Listed here are 6 crystals of space group P-6m2 with their elastic constant C44 and minimum direct gap, each obtained from a PBE+D3(BJ) calculation in GPAW.

| crystal | C44 (GPa) | minimum direct gap (eV) |
|---|---|---|
| Ga2TeSe | 9.7 | 0.2 |
| GaSe | 10.7 | 0.8 |
| B4PN3 | 3.9 | 0.3 |
| WMo3S8 | 21.1 | 1.6 |
| WMoS4 | 21.6 | 1.5 |
| Al2TeSe | 9.0 | 1.2 |

- As a rule, a higher elastic constant C44 goes along with a larger minimum direct gap in this table.
- For Ga2TeSe and B4PN3, things go the other way: Ga2TeSe leads in elastic constant C44 with 9.7 GPa against 3.9 GPa, but its minimum direct gap is smaller, at 0.2 eV compared with 0.3 eV.
- Among these crystals, WMoS4 has the highest elastic constant C44 (21.6 GPa) and B4PN3 the lowest (3.9 GPa).